Crystals that contain chlorine, with calculated density and band gap

The table listed the density and band gap of 9 crystals that contain chlorine, calculated with SCAN in VASP 6.6.1.

| crystal | structure | density (g/cm³) | band gap (eV) |
|---|---|---|---|
| TlCl | rock salt | 6.1 | 2.62 |
| RbZn2BCl2O3 | R32 | 3.0 | 4.30 |
| KMgCl3 | cubic perovskite | 2.3 | 5.33 |
| CsHgCl3 | cubic perovskite | 4.9 | 0.00 |
| Rb2PbCl6 | Fm-3m | 3.7 | 1.35 |
| CsCaCl3 | cubic perovskite | 3.0 | 6.18 |
| K3ScCl6 | Fm-3m | 2.0 | 4.64 |
| Rb2TeCl6 | Fm-3m | 3.2 | 2.64 |
| Cs3ScCl6 | Fm-3m | 2.9 | 4.70 |

Of the crystals listed, TlCl had the highest density, 6.1 g/cm³, and K3ScCl6 had the lowest density, 2.0 g/cm³. The table showed a tendency for crystals of larger band gap to have a lower density.

Not every crystal followed this tendency. CsCaCl3, with a band gap of 6.18 eV, had a larger band gap than K3ScCl6 (4.64 eV), yet its density of 3.0 g/cm³ was higher than the 2.0 g/cm³ of K3ScCl6. TlCl and Rb2TeCl6 had nearly the same band gap, 2.62 eV and 2.64 eV, but clearly different values of density, 6.1 g/cm³ and 3.2 g/cm³.